Computed ionisation energy, minimum direct gap and electron affinity for single layers

For 8 single layers, the table lists the ionisation energy, minimum direct gap and electron affinity as computed with WC. I ran all calculations in Quantum ESPRESSO. For the crystal structures, I relied on a prior relaxation performed with r2SCAN.

| crystal | ionisation energy (eV) | minimum direct gap (eV) | electron affinity (eV) |
|---|---|---|---|
| WMoTe3S | 4.9 | 1.03 | 3.903 |
| PbBi2Te4 | 5.4 | 1.22 | 4.486 |
| CdBi2Te4 | 5.3 | 1.00 | 4.510 |
| BiSb3Te3Se3 | 5.2 | 0.91 | 4.739 |
| Ge2Sb2S5 | 5.5 | 0.69 | 4.972 |
| Sc2Ge2S5 | 6.1 | 0.94 | 5.126 |
| Ge2Bi2S5 | 5.8 | 0.81 | 5.167 |
| In2Ge2S5 | 5.9 | 0.98 | 5.264 |

In general, the ionisation energy is higher where the electron affinity is larger, although the trend is not strict. An exception: BiSb3Te3Se3 has a larger electron affinity than PbBi2Te4 (4.739 eV against 4.486 eV), yet its ionisation energy of 5.2 eV is lower than the 5.4 eV of PbBi2Te4. The mean electron affinity is 4.409 eV for the 4 crystals that contain tellurium and 5.132 eV for those that do not. In terms of electron affinity, In2Ge2S5 (5.264 eV) and WMoTe3S (3.903 eV) mark the two ends of the set.